**A data brief on crystals that contain oxygen: density and birefringence**

The table below gives the density and birefringence of 11 crystals that contain oxygen, calculated with PBEsol in VASP.

| crystal | structure | density (g/cm³) | birefringence, extraordinary less ordinary index |
|---|---|---|---|
| TiO2 | P4_2/nmc | 4.572 | -0.45 |
| CdCO3 | R-3c | 4.984 | -0.26 |
| KIO3 | R3m | 4.175 | -0.17 |
| YV2AlO8 | I-4 | 4.599 | -0.14 |
| YScAlInO6 | R3 | 5.421 | -0.07 |
| LiGaO2 | I4_1/amd | 5.171 | 0.00 |
| CsLiMoO4 | F-43m | 3.347 | 0.00 |
| SiCO4 | F-43m | 2.153 | 0.00 |
| RbK2TaO8 | I-4 | 4.226 | 0.01 |
| Ba2ZrO4 | I4/mmm | 6.079 | 0.03 |
| TiSiO4 | I-4m2 | 3.849 | 0.07 |

- There is no clear connection between the density and the birefringence of these crystals.
- The density ranges from 2.153 g/cm³ for SiCO4 to 6.079 g/cm³ for Ba2ZrO4.
- A similar density does not mean a similar birefringence. For TiO2 and YV2AlO8, the density is 4.572 g/cm³ and 4.599 g/cm³, while the birefringence is -0.45 and -0.14.